Listed: band gaps of 10 crystals that contain phosphorus, computed with r2SCAN in GPAW. Structures were relaxed beforehand with PBE, not with the method used here. The mean atomic mass is given by the chemical formula alone and was not calculated.

```
crystal      structure  mean atomic mass (u)  band gap (eV)
ScCo3P2         P6/mmm                    47            0.0
AlBPN             P3m1                    21            1.6
In2SbP            R-3m                    96            0.0
Ga8Sb3As3P2       P3m1                    76            0.0
AlIn2As2P         P3m1                    73            0.8
AlGa3Sb3P         P3m1                    79            0.0
Al3BP4           P-43m                    27            1.3
AlGa3P4           P3m1                    45            1.8
AlGa3As2P2        Amm2                    56            1.5
InP          rock salt                    73            0.0
```

A tendency is seen: as the band gap rises, the mean atomic mass mostly falls. Against this trend, the mean atomic mass of AlIn2As2P (73 u) is higher than that of ScCo3P2 (47 u), even though the band gap of AlIn2As2P (0.8 eV) is larger than that of ScCo3P2 (0.0 eV). The 6 crystals that contain aluminium have a mean band gap of 1.2 eV, the others a mean of 0.0 eV.